### The degree of spin polarisation near the Fermi level and net spin moment per atom of crystals that contain beryllium

For 7 crystals that contain beryllium, the table gives the degree of spin polarisation near the Fermi level and net spin moment per atom as calculated with PBEsol in Quantum ESPRESSO. The mean atomic mass is not a result of the calculations but follows from the formula.

```
crystal    structure  degree of spin polarisation (%)  net moment per atom (μB)  mean atomic mass (u)
MnBe2Co      Heusler                             28.7                     0.761                 32.97
MnBeN2      P6_3/mmc                             97.6                     0.250                 22.99
MnBe3     Cu3Au type                             47.8                     0.230                 20.49
BeCo       CsCl type                             54.0                     0.190                 33.97
BeCoNiGe       F-43m                             18.6                     0.180                 49.82
VBeN2       P6_3/mmc                             21.5                     0.141                 21.99
BeCu3O4         P3m1                              2.3                     0.024                 32.96
```

The degree of spin polarisation near the Fermi level ranges from 2.3 % for BeCu3O4 to 97.6 % for MnBeN2. Crystals with a higher degree of spin polarisation near the Fermi level tend to have a larger net spin moment per atom as well. The tendency does not hold for BeCo and MnBe2Co: the degree of spin polarisation near the Fermi level of BeCo is higher (54.0 % against 28.7 %), but its net spin moment per atom, 0.190 μB, is smaller than that of MnBe2Co, 0.761 μB. The mean degree of spin polarisation near the Fermi level is 58.0 % for the 3 crystals that contain manganese and 24.1 % for all others.